### Table of band gap, ionisation energy and electron affinity for films that contain arsenic

For 6 films that contain arsenic, the band gap, ionisation energy and electron affinity were calculated with PBE0, using the unnamed plane-wave code, and the results are collected in the following table. The crystal structures had been relaxed with PBE before these calculations.

| crystal | crystal structure | film | band gap (eV) | ionisation energy (eV) | electron affinity (eV) |
|---|---|---|---|---|---|
| Al2Ga3SbAs4(010) | Imm2 | 8.3 Å | 2.13 | 5.579 | 3.45 |
| Ga4SbAsP2(11-20) | R3m | 10.2 Å | 1.90 | 5.538 | 3.64 |
| InAs(110) | zinc blende | 8.8 Å | 1.96 | 5.626 | 3.67 |
| Ga5As2P3(11-20) | R3m | 7.9 Å | 2.51 | 5.972 | 3.46 |
| Ga2InAs2P(11-20) | P3m1 | 10.3 Å | 2.20 | 5.750 | 3.55 |
| Al2Ga2SbAs3(11-20) | R3m | 10.4 Å | 1.84 | 5.621 | 3.78 |

A tendency can be seen in the table: a larger electron affinity mostly comes with a smaller band gap. Compare InAs(110) with Ga4SbAsP2(11-20). The electron affinity is larger for InAs(110) (3.67 eV, against 3.64 eV), while the band gap of InAs(110) is larger (1.96 eV, against 1.90 eV). The band gap ranges from 1.84 eV for Al2Ga2SbAs3(11-20) to 2.51 eV for Ga5As2P3(11-20).